Maximum zone-centre phonon frequency without LO shift, formation energy and volume per atom calculated for crystals that contain indium

We report here the maximum zone-centre phonon frequency without LO shift, formation energy and volume per atom of 8 crystals that contain indium, as calculated at the MACE-MPA-0 level in MACE.

```
crystal     structure  max. phonon at Γ, no LO shift (cm⁻¹)  formation energy (eV/atom)  volume per atom (Å³)
InTlP2            R3m                                309.12                      -0.016                27.272
InBi3Se2O4       Amm2                                483.97                      -1.080                18.513
AlInC3N6          R3c                               2295.12                      -0.284                12.594
GaIn4Sb4As         Cm                                216.37                      -0.142                33.417
Li2GaInO4        C2/m                                540.66                      -1.950                10.316
InNi2Ag         P-6m2                                245.52                       0.084                16.659
TiInN2           C2/m                                491.15                      -0.550                11.427
InCo4Bi         P-6m2                                229.71                       0.395                14.547
```

The maximum zone-centre phonon frequency without LO shift broadly decreases as the formation energy increases across the table. This tendency is not without exceptions. AlInC3N6 has a higher formation energy than InBi3Se2O4 (-0.284 eV/atom against -1.080 eV/atom), yet its maximum zone-centre phonon frequency without LO shift is higher (2295.12 cm⁻¹ against 483.97 cm⁻¹). Values of the formation energy range from -1.950 eV/atom for Li2GaInO4 to 0.395 eV/atom for InCo4Bi.